Maximum atomic spin moment, outward shift of the neighbours, maximum shift of a host atom and gap between filled and empty levels in a set of point defects in crystals that contain rubidium

The table below lists the maximum atomic spin moment, outward shift of the neighbours, maximum shift of a host atom and gap between filled and empty levels of 10 point defects in crystals that contain rubidium, as calculated with PBE in GPAW.

| crystal | crystal structure | defect | max. spin moment of an atom (μB) | mean outward shift of neighbours (Å) | max. shift of a host atom (Å) | gap between filled and empty levels (eV) |
|---|---|---|---|---|---|---|
| Rb3Mn2Cl7 | I4/mmm | Rb vacancy (12-fold site), cell of 23 atoms | 4.21 | 0.0 | 0.13 | 0.00 |
| Rb2TeCl6 | Fm-3m | Cl vacancy, cell of 35 atoms | 0.30 | -0.3 | 0.34 | 0.58 |
| Rb2SnF6 | P-3 | F vacancy, cell of 26 atoms | 0.26 | -0.1 | 0.27 | 0.64 |
| Rb2CaSnCl6 | R3 | Cl vacancy (site 1 of 2), cell of 29 atoms | 0.22 | -0.2 | 0.86 | 0.77 |
| Rb2S | antifluorite | Rb vacancy, cell of 23 atoms | 0.08 | 0.1 | 0.22 | 0.00 |
| Rb3NbO8 | I-42m | Rb vacancy (8-fold site), cell of 23 atoms | 0.07 | 0.1 | 0.21 | 0.00 |
| CsRbI2 | R-3m | Rb vacancy, cell of 27 atoms | 0.05 | 0.3 | 0.28 | 0.00 |
| RbKH2 | R-3m | Rb vacancy, cell of 27 atoms | 0.03 | 0.2 | 0.24 | 0.00 |
| CsRbZrCl6 | F-43m | Rb vacancy, cell of 35 atoms | 0.02 | 0.1 | 0.10 | 0.00 |
| RbF | rock salt | F vacancy, cell of 31 atoms | 0.02 | 0.1 | 0.09 | 0.07 |

As a rule, those crystals whose gap between filled and empty levels is larger have an outward shift of the neighbours that is smaller. An exception is the F vacancy in RbF compared with the Rb vacancy in Rb3Mn2Cl7. Its gap between filled and empty levels is larger: 0.07 eV versus 0.00 eV. Its outward shift of the neighbours is larger: 0.1 Å versus 0.0 Å. Those 4 crystals in the table that contain chlorine average -0.1 Å in outward shift of the neighbours, while the others average 0.1 Å. At the upper end of the range of outward shifts of the neighbours stands the Rb vacancy in CsRbI2 with 0.3 Å, and at the lower end the Cl vacancy in Rb2TeCl6 with -0.3 Å.